### Crystals that contain chlorine: volume per atom and elastic constant C33

The table lists volume per atom and elastic constant C33 for 11 crystals that contain chlorine. All values were calculated with PET-MAD-S 1.6 in UPET 0.3.1.

\begin{tabular}{lrr}
\hline
crystal & volume per atom (Å³) & C33 (GPa) \\
\hline
Pb2SbCl (P3m1) & 36.971 & 45 \\
Tl2BrCl (R-3m) & 35.224 & 22 \\
LaCuAsCl (R3m) & 33.317 & 75 \\
Rb2CuBiCl6 (P4/mmm) & 29.255 & 41 \\
NaAgICl (P4/mmm) & 26.609 & 47 \\
Li3ScCl4F2 (I4/mmm) & 25.129 & 115 \\
Ag4AsCl (R-3m) & 20.179 & 38 \\
Na2NCl (P-6m2) & 18.953 & 59 \\
KClF2 (R-3m) & 17.290 & 77 \\
Co2NCl (P-4m2) & 12.409 & 243 \\
TiBN2Cl (I-4m2) & 12.122 & 318 \\
\hline
\end{tabular}

There is a tendency here. Crystals with a larger volume per atom mostly show a lower elastic constant C33. One exception is LaCuAsCl compared with Ag4AsCl. The volume per atom of LaCuAsCl is larger (33.317 Å³ against 20.179 Å³). Its elastic constant C33, 75 GPa, is still higher than the 38 GPa of Ag4AsCl. Volume per atom spans from 12.122 Å³ for TiBN2Cl to 36.971 Å³ for Pb2SbCl. So Pb2SbCl has the largest volume per atom and TiBN2Cl the smallest volume per atom.